# The transverse speed of sound and density of crystals of space group I-4m2 that contain arsenic

The table below gives the transverse speed of sound and density of 8 crystals of space group I-4m2 that contain arsenic. All values come from PET-MAD-S 1.6 calculations carried out in UPET 0.3.1.

```
crystal,transverse speed of sound (km/s),density (g/cm³)
Al3As2P,3.59,3.277
Al5As4P,3.46,3.447
AlB2As3,4.11,4.578
Ga5As4P,2.88,5.062
AlIn2Sb2As,2.11,5.152
GaIn2As2P,2.45,5.185
Ga3SbAs2,2.63,5.372
In5As4P,2.15,5.392
```

Among these crystals, In5As4P has the highest density, 5.392 g/cm³, and Al3As2P the lowest, 3.277 g/cm³. As a rule, though not without exception, the crystals with the higher transverse speed of sound show the lower density.

Ga3SbAs2 and AlIn2Sb2As depart from the trend. With a transverse speed of sound of 2.63 km/s, Ga3SbAs2 exceeds AlIn2Sb2As (2.11 km/s), yet the density of Ga3SbAs2, 5.372 g/cm³, is higher than that of AlIn2Sb2As, 5.152 g/cm³. The series Al5As4P 3.447 g/cm³, Ga5As4P 5.062 g/cm³, In5As4P 5.392 g/cm³ changes only one element, moving down its group, and the density grows at each step.